For each of 9 crystals of four elements, the following table gives the volume per atom, formation energy and maximum atomic spin moment as calculated with PBE+U in VASP 6.6.1. Calculations of this kind do not show whether all of these crystals can be made, and some of them exist only on paper.

```
crystal,structure,volume per atom (Å³),formation energy (eV/atom),max. spin moment of an atom (μB)
Na3TiFe3O8,P2/m,11.66,-2.15,4.3
ScCrAgO4,Imma,12.44,-2.31,2.8
CaMnGe2O6,C2/c,12.92,-2.45,4.6
LiVSbO4,P4_322,13.10,-2.07,1.0
CrFe3Ag3O8,C2/m,13.36,-1.35,4.2
Sc4Ni3O6F6,I-43m,13.99,-2.89,1.8
K2Ni2Sn2O7,P-31m,14.02,-1.68,1.8
Cr2CuSe2O10,C2/m,15.57,-1.33,2.7
BaNi2Si2O8,P-3m1,15.91,-2.32,2.2
```

No clear relation between the volume per atom and the formation energy is apparent in this table.